### Mean nearest-neighbour distance and formation energy for a set of crystals that contain vanadium

This table holds calculated values of the mean nearest-neighbour distance and formation energy for 13 crystals that contain vanadium. All calculations used PBEsol and were run in Quantum ESPRESSO 7.5.

```
crystal            mean nearest-neighbour distance (Å)  formation energy (eV/atom)
ZrTiV2O8 (P1)                                    1.874                     −2.8293
VMo2N3 (P6_3/mmc)                                2.102                     −0.8691
Ti2TaVSe8 (Cmm2)                                 2.460                     −0.8045
VCr2WN4 (P3m1)                                   2.048                     −0.7960
TiTa2VC4 (P2/m)                                  2.149                     −0.7123
VMoN2 (P4/mmm)                                   2.094                     −0.7051
VTl3S4 (I-43m)                                   2.480                     −0.5923
V4MoSi3 (I4/mcm)                                 2.428                     −0.5829
V4N (Pm-3m)                                      2.103                     −0.5566
ZrVRe (Imma)                                     2.741                     −0.3638
VSiGe (P4mm)                                     2.572                     −0.3561
Ti7V (P-6m2)                                     2.794                      0.0657
TiV3Mo8 (P-4m2)                                  2.699                      0.2779
```

Ti7V has the largest mean nearest-neighbour distance in the table, 2.794 Å, and ZrTiV2O8 the smallest, 1.874 Å. In most cases, the crystal with the larger mean nearest-neighbour distance also has the higher formation energy. An example that does not fit is Ti2TaVSe8, whose mean nearest-neighbour distance (2.460 Å) is larger than that of VMoN2 (2.094 Å), although its formation energy (−0.8045 eV/atom) is lower than that of VMoN2 (−0.7051 eV/atom).